The following values are calculated, not measured: formation energy and volume per atom for 11 crystals of space group Cmcm, obtained with LDA in the unnamed code. Note that the mean atomic mass column comes from the chemical formula, not from the calculations.

| crystal | mean atomic mass (u) | formation energy (eV/atom) | volume per atom (Å³) |
|---|---|---|---|
| BaBiClO2 | 82.75 | -2.286 | 20.4 |
| CaCo2O4 | 31.71 | -1.857 | 9.0 |
| MgCo2O4 | 29.45 | -1.748 | 8.2 |
| Nb2MoN3 | 53.96 | -1.214 | 10.1 |
| CaGe | 56.35 | -0.762 | 23.0 |
| BaGe | 104.98 | -0.683 | 30.4 |
| Pb3TeS2 | 135.55 | -0.476 | 27.6 |
| BaGe2Sn | 100.33 | -0.460 | 25.7 |
| Sn2Te | 121.67 | -0.019 | 34.2 |
| Ge2Te | 90.95 | 0.028 | 26.3 |
| Si2Te | 61.26 | 0.033 | 24.5 |

MgCo2O4 shows the smallest volume per atom (8.2 Å³), and Sn2Te the largest (34.2 Å³). On the whole, the mean atomic mass follows the volume per atom: where the volume per atom is larger, the mean atomic mass is usually higher too. This does not hold for CaGe and BaBiClO2. Although the volume per atom of CaGe is larger (23.0 Å³ compared with 20.4 Å³), its mean atomic mass is lower (56.35 u compared with 82.75 u). Along Si2Te 24.5 Å³, Ge2Te 26.3 Å³, Sn2Te 34.2 Å³, where a single element moves down its group, each step gives a larger volume per atom. A mean volume per atom of 12.5 Å³ is found for the 3 crystals that contain oxygen, compared with 25.2 Å³ for the remainder.